Computed density and mean nearest-neighbour distance for a set of crystals of space group R3m

We calculated the density and mean nearest-neighbour distance of 13 crystals of space group R3m with r2SCAN, using the unnamed code, and collect the results in the table below.

| crystal | density (g/cm³) | mean nearest-neighbour distance (Å) |
|---|---|---|
| In2CuAu2Sb | 10.1 | 2.705 |
| RbIO3 | 4.6 | 2.072 |
| AlGa4Sb5 | 5.2 | 2.657 |
| Mg3AlGaO6 | 3.7 | 1.936 |
| Ga2In2SbAs3 | 5.5 | 2.547 |
| AlInO3 | 5.8 | 1.935 |
| ZnSiN2 | 4.8 | 1.774 |
| Cd3Hg2Se2S3 | 6.1 | 2.574 |
| Al3In2AsP4 | 3.7 | 2.408 |
| TiMoCN | 7.1 | 2.121 |
| Hg5Te2Se3 | 7.8 | 2.707 |
| AgTeCN | 3.7 | 1.657 |
| MgAu2Sn2Pb | 9.7 | 2.806 |

- With a mean nearest-neighbour distance of 2.806 Å, MgAu2Sn2Pb stands at the upper end of the range, while AgTeCN, at 1.657 Å, marks the lower end.
- In general, the mean nearest-neighbour distance increases with the density, so that a higher density mostly goes along with a larger mean nearest-neighbour distance.
- Comparing AlInO3 and Al3In2AsP4 shows a deviation from this behaviour, since AlInO3 combines a higher density (5.8 g/cm³ against 3.7 g/cm³) with a mean nearest-neighbour distance that is smaller (1.935 Å against 2.408 Å).